## Distance to the site's neighbours and change in volume per atom across point defects in crystals that contain silicon

The table below gives distance to the site's neighbours and change in volume per atom for 18 point defects in crystals that contain silicon, all calculated with PBE using VASP.

| crystal | crystal structure | defect | mean distance to neighbours (Å) | change in volume (%) |
|---|---|---|---|---|
| SiC | R-3m | P-doped, cell of 28 atoms | 1.857 | -1.16 |
| SiC2N4 | Pn-3m | B-doped, cell of 28 atoms | 1.309 | -0.75 |
| Si3C2 | R-3m | N-doped, cell of 40 atoms | 1.952 | -0.68 |
| CoNi3Si8 | P4/mmm | Fe-doped, cell of 48 atoms | 2.313 | -0.64 |
| HfTi3Si4 | Pm | Sc-doped, cell of 32 atoms | 2.703 | 0.20 |
| HfTiSi2 | P2_1/m | 25% Zr, +3% biaxial strain in the (100) plane | 2.762 | 0.30 |
| ZrSi2 | Fddd | Ge-doped, cell of 36 atoms | 3.004 | 0.41 |
| TiSiN2 | R-3m | W-doped, cell of 28 atoms | 2.244 | 0.75 |
| HfSiC2 | R3m | Bi-doped, +2.25% biaxial strain in the (0001) plane, cell of 28 atoms | 2.297 | 1.27 |
| HfNbSi2O8 | I-4m2 | Ge-doped, cell of 36 atoms | 1.745 | 1.33 |
| WMo2Si6 | C222 | 25% Ta | 2.657 | 1.33 |
| CoNi4Si10 | I4/mmm | 5% As | 2.610 | 1.37 |
| SiGeSn2O8 | Cmmm | Sb-doped, cell of 24 atoms | 2.076 | 1.75 |
| Si2GeO6 | C2 | 16.7% N | 1.777 | 2.29 |
| TaSi2 | Fddd | 25% Zr | 2.914 | 2.49 |
| WSiC2 | R3m | 25% Ga | 2.054 | 2.64 |
| SiSn | R3m | 20% Bi | 2.920 | 3.16 |
| Si3N4 | P6_3/m | Ce-doped, cell of 28 atoms | 2.131 | 6.68 |

Between distance to the site's neighbours and change in volume per atom there is no clear pattern in this table. The 5 crystals that contain carbon have a mean distance to the site's neighbours of 1.894 Å. The others average 2.450 Å.